**Crystals of space group P-6m2 that contain carbon: lattice parameter a and shear modulus**

We calculated the lattice parameter a and shear modulus of 6 crystals of space group P-6m2 that contain carbon. The method was rev-vdW-DF2, and the program was VASP.

| crystal | a (Å) | shear modulus (GPa) |
|---|---|---|
| TiSiC2 | 3.32 | 52.45 |
| ZrSiC2 | 3.51 | 35.53 |
| GePbC2 | 3.53 | 32.78 |
| SiPbC2 | 3.48 | 23.48 |
| GeSiC2 | 3.17 | 51.64 |
| SiSnC2 | 3.39 | 35.02 |

The shear modulus of TiSiC2 is the highest in this set, at 52.45 GPa. At the other end, SiPbC2 has a shear modulus of 23.48 GPa. The shear modulus generally decreases with increasing lattice parameter a. This holds for most, though not necessarily all, of the crystals. TiSiC2 and GeSiC2 run against this trend. TiSiC2 has the larger lattice parameter a (3.32 Å against 3.17 Å). Yet its shear modulus is higher, at 52.45 GPa against 51.64 GPa.